**Calculated density of states near the Fermi level and Fermi velocity of crystals that contain cobalt**

6 crystals that contain cobalt listed. Their density of states near the Fermi level and Fermi velocity were calculated with r2SCAN, run in GPAW. Before these runs, all structures were relaxed with LDA. The mean atomic mass column comes from the formula, not from the calculations.

```
crystal             mean atomic mass (u)  DOS within 0.2 eV of the Fermi level (states/eV per atom)  mean Fermi velocity (×10⁵ m/s)
LuCoTeSe (P3m1)                      110                                                      0.686                            3.28
ScCoTeSe (P3m1)                       78                                                      0.744                            2.88
Co2NiCu (Cm)                          60                                                      0.809                            3.06
AlCo (CsCl type)                      43                                                      0.329                            3.42
CoSi2 (fluorite)                      38                                                      0.316                            7.95
Al3Co (Cu3Au type)                    35                                                      0.319                            5.91
```

- The density of states near the Fermi level of Co2NiCu is the highest here, 0.809 states/eV per atom. That of CoSi2 is the lowest, 0.316 states/eV per atom.
- Where the Fermi velocity is higher, the density of states near the Fermi level is mostly lower.
- Not all pairs follow. For Co2NiCu, Fermi velocity is 3.06 ×10⁵ m/s and density of states near the Fermi level is 0.809 states/eV per atom. For ScCoTeSe, Fermi velocity is 2.88 ×10⁵ m/s and density of states near the Fermi level is 0.744 states/eV per atom. So the higher Fermi velocity comes with the higher density of states near the Fermi level here.